Calculated elastic constant C44, formation energy and maximum zone-centre phonon frequency without LO shift of crystals that contain titanium

The elastic constant C44, formation energy and maximum zone-centre phonon frequency without LO shift of 10 crystals that contain titanium were obtained from PBEsol calculations run in VASP, and the results are tabulated here. The mean atomic mass was obtained from the formula of each crystal, not from the calculations.

```json
[
  {"crystal": "Sr2HfTiO6", "structure": "P4mm", "C44 (GPa)": 83.2, "formation energy (eV/atom)": -3.371, "mean atomic mass (u)": 49.8, "max. phonon at Γ, no LO shift (cm⁻¹)": 824.8},
  {"crystal": "TiTa2W2C5", "structure": "I4/mmm", "C44 (GPa)": 169.6, "formation energy (eV/atom)": -0.425, "mean atomic mass (u)": 83.8, "max. phonon at Γ, no LO shift (cm⁻¹)": 728.8},
  {"crystal": "HfTi2C3", "structure": "P-3m1", "C44 (GPa)": 196.1, "formation energy (eV/atom)": -0.916, "mean atomic mass (u)": 51.7, "max. phonon at Γ, no LO shift (cm⁻¹)": 695.4},
  {"crystal": "Ce2TiO6", "structure": "P-3m1", "C44 (GPa)": 116.4, "formation energy (eV/atom)": -3.279, "mean atomic mass (u)": 47.1, "max. phonon at Γ, no LO shift (cm⁻¹)": 589.6},
  {"crystal": "Ti3InN2", "structure": "P6_3/mmc", "C44 (GPa)": 119.5, "formation energy (eV/atom)": -1.466, "mean atomic mass (u)": 47.7, "max. phonon at Γ, no LO shift (cm⁻¹)": 576.1},
  {"crystal": "TiAlRhRu", "structure": "P4mm", "C44 (GPa)": 104.6, "formation energy (eV/atom)": -0.904, "mean atomic mass (u)": 69.7, "max. phonon at Γ, no LO shift (cm⁻¹)": 398.9},
  {"crystal": "TiAl6W", "structure": "P4/mmm", "C44 (GPa)": 106.1, "formation energy (eV/atom)": -0.285, "mean atomic mass (u)": 49.2, "max. phonon at Γ, no LO shift (cm⁻¹)": 374.4},
  {"crystal": "TiAlRu2", "structure": "P4/mmm", "C44 (GPa)": 84.8, "formation energy (eV/atom)": -0.734, "mean atomic mass (u)": 69.2, "max. phonon at Γ, no LO shift (cm⁻¹)": 366.9},
  {"crystal": "TiAl3Cu", "structure": "P3m1", "C44 (GPa)": 48.3, "formation energy (eV/atom)": -0.128, "mean atomic mass (u)": 38.5, "max. phonon at Γ, no LO shift (cm⁻¹)": 366.9},
  {"crystal": "TiGaAu2", "structure": "Heusler", "C44 (GPa)": 59.9, "formation energy (eV/atom)": -0.353, "mean atomic mass (u)": 127.9, "max. phonon at Γ, no LO shift (cm⁻¹)": 163.0}
]
```

Of the crystals in the table, Sr2HfTiO6 had the highest maximum zone-centre phonon frequency without LO shift, at 824.8 cm⁻¹, and TiGaAu2 the lowest, at 163.0 cm⁻¹. Where the formation energy was higher, the maximum zone-centre phonon frequency without LO shift was usually lower. The tendency did not hold for TiTa2W2C5 and Ti3InN2. TiTa2W2C5 had a formation energy of -0.425 eV/atom and a maximum zone-centre phonon frequency without LO shift of 728.8 cm⁻¹, while Ti3InN2 had -1.466 eV/atom and 576.1 cm⁻¹, so the higher formation energy came with the higher maximum zone-centre phonon frequency without LO shift. A mean maximum zone-centre phonon frequency without LO shift of 376.8 cm⁻¹ was found for the 4 crystals that contain aluminium, compared with 596.3 cm⁻¹ for the remaining ones.